Crystals that contain aluminium, minimum direct gaps

This entry collects minimum direct gaps of 6 crystals that contain aluminium. We calculated everything with revPBE, using Quantum ESPRESSO. All geometries had been relaxed with PBEsol before this step. Mean atomic mass comes straight from the formula, not from the calculations.

```
crystal	structure	minimum direct gap (eV)	mean atomic mass (u)
Al2B2PN3	P3m1	1.3	18.57
Y2Al3N5	R-3m	1.6	32.88
YAl2GaN4	Pmm2	0.8	33.58
Sc3Al3In2N8	C2/m	1.7	34.84
LaYAl2O6	R32	4.7	37.78
La2ScAlO6	I4/m	3.6	44.58
```

LaYAl2O6 comes out with the largest minimum direct gap, 4.7 eV. The smallest minimum direct gap belongs to YAl2GaN4, at 0.8 eV. On the whole, crystals with a higher mean atomic mass also have a larger minimum direct gap, though not every pair follows this. Not every pair follows it. For YAl2GaN4 the mean atomic mass is 33.58 u and for Al2B2PN3 it is 18.57 u, but the minimum direct gap of YAl2GaN4 (0.8 eV) is smaller than that of Al2B2PN3 (1.3 eV).

Keep in mind that these calculations say nothing about whether every crystal here can actually be made. Some exist only on paper.